Crystals of space group Pnnm, computed lattice parameter c and volume per atom

Calculated lattice parameter c and volume per atom for 7 crystals of space group Pnnm follow. Method: r2SCAN+rVV10, program: the unnamed code. Mean atomic mass is not a calculated result. It follows from the formula.

| crystal | c (Å) | mean atomic mass (u) | volume per atom (Å³) |
|---|---|---|---|
| InS | 3.96 | 73 | 23.648 |
| NiSb2 | 3.84 | 101 | 20.866 |
| Bi2SO2 | 3.83 | 96 | 17.608 |
| MgNb2S4 | 3.38 | 48 | 17.892 |
| RuSb2 | 3.20 | 115 | 21.271 |
| RuAs2 | 2.99 | 84 | 16.716 |
| RuP2 | 2.89 | 54 | 14.489 |

At the top of the lattice parameter c range is InS with 3.96 Å. At the bottom is RuP2 with 2.89 Å. Lattice parameter c and volume per atom tend to rise together: where lattice parameter c is larger, volume per atom is usually larger.

Bi2SO2 and RuSb2 go against this tendency. Bi2SO2 has the larger lattice parameter c (3.83 Å against 3.20 Å), yet its volume per atom is smaller: 17.608 Å³ against 21.271 Å³. In the series RuP2 2.89 Å, RuAs2 2.99 Å, RuSb2 3.20 Å, each step down the group gives a higher value of lattice parameter c.